In this example we computed the outward shift of the neighbours, maximum gap near the Fermi level and maximum shift of a host atom of 20 point defects in crystals that contain oxygen. Every calculation used PBEsol and was run in Quantum ESPRESSO 7.5.

| crystal | crystal structure | defect | mean outward shift of neighbours (Å) | max. gap near the Fermi level (eV) | max. shift of a host atom (Å) |
|---|---|---|---|---|---|
| NaTlO2 | R-3m | O vacancy, cell of 27 atoms | 0.05 | 0.55 | 0.131 |
| MgRh2O4 | spinel | O vacancy, cell of 27 atoms | −0.11 | 0.72 | 0.144 |
| MgZnCdO3 | P2_1/m | Zn-on-Mg antisite, cell of 24 atoms | 0.02 | 0.73 | 0.030 |
| GaAgO2 | R-3m | Ga-on-Ag antisite, cell of 28 atoms | 0.04 | 0.79 | 0.043 |
| PbTiO3 | P4mm | Pb vacancy, cell of 29 atoms | 0.21 | 0.98 | 0.563 |
| GaCuO2 | P6_3/mmc | O vacancy, cell of 31 atoms | −0.13 | 1.31 | 0.367 |
| GeO2 | Pbcn | O vacancy, cell of 23 atoms | −0.06 | 1.66 | 0.385 |
| MgZnO2 | P3m1 | Mg vacancy, cell of 35 atoms | 0.21 | 1.87 | 0.232 |
| MgZn2O3 | Immm | Mg-on-Zn antisite, cell of 30 atoms | −0.02 | 1.91 | 0.025 |
| ZrTi3O8 | Cm | O vacancy (site 7 of 8), cell of 35 atoms | 0.06 | 2.24 | 0.225 |
| AlInO3 | P6_3/mmc | Al vacancy, cell of 29 atoms | 0.19 | 2.27 | 0.238 |
| LiO | P-62m | O vacancy (site 1 of 2), cell of 35 atoms | −0.05 | 2.29 | 0.397 |
| CaMgO2 | R-3m | O vacancy, cell of 27 atoms | 0.03 | 2.30 | 0.036 |
| HfTiO4 | P2_1 | Ti-on-Hf antisite, cell of 24 atoms | −0.06 | 2.53 | 0.136 |
| HfO2 | P4_2/nmc | O vacancy, −3% biaxial strain in the (001) plane, cell of 23 atoms | −0.08 | 2.64 | 0.084 |
| ScAl2InO6 | R3 | In-on-Sc antisite, cell of 40 atoms | 0.05 | 3.28 | 0.050 |
| Zr3HfO8 | Amm2 | Hf-on-Zr antisite (site 1 of 2), cell of 24 atoms | −0.01 | 4.17 | 0.010 |
| LaYAl2O6 | Imm2 | Al-on-Y antisite, cell of 40 atoms | −0.28 | 4.31 | 0.524 |
| Li2O | antifluorite | Li vacancy, cell of 47 atoms | 0.13 | 5.07 | 0.192 |
| SiO2 | C222_1 | O vacancy (site 1 of 3), cell of 35 atoms | −0.31 | 5.37 | 0.854 |

Of all the crystals, the O vacancy in SiO2 had the largest maximum shift of a host atom (0.854 Å), while the Hf-on-Zr antisite in Zr3HfO8 had the smallest (0.010 Å). Sorting the crystals by maximum shift of a host atom did not put the outward shift of the neighbours in any clear order.